For 9 crystals of space group Cm, the mean nearest-neighbour distance and Young's modulus were calculated with MACE at the MACE-MPA-0+D3(BJ) level. The results are given in the table. Unlike the other quantities, the mean atomic mass follows from the composition alone and was not obtained from the calculations.

```
crystal         mean atomic mass (u)  mean nearest-neighbour distance (Å)  Young's modulus (GPa)
Bi4I3Br                       162.07                                 3.06                   18.1
Hg5Te3Se2                     154.37                                 2.73                   32.6
BiSb3Te3Se3                   119.40                                 2.95                   42.2
WMoTe4                        131.70                                 2.71                   54.4
AlGa4InSb6                     95.94                                 2.66                   62.6
AlGa3In2Sb3As3                 87.99                                 2.54                   65.9
Ba2ZrHf3Sn2O12                 66.54                                 2.17                  158.2
Mg2ScGa3O8                     30.77                                 1.95                  158.3
YAlGaN3                        37.94                                 1.96                  174.9
```

Of all entries, YAlGaN3 has the highest Young's modulus and Bi4I3Br the lowest, with 174.9 GPa and 18.1 GPa respectively. A higher mean atomic mass is, in most cases, accompanied by a lower Young's modulus. A departure from this tendency is seen for WMoTe4 and BiSb3Te3Se3. Although the mean atomic mass of WMoTe4 (131.70 u) is higher than that of BiSb3Te3Se3 (119.40 u), its Young's modulus is higher, at 54.4 GPa against 42.2 GPa. The mean Young's modulus is 43.1 GPa for the 3 crystals that contain tellurium and 106.3 GPa for those that do not.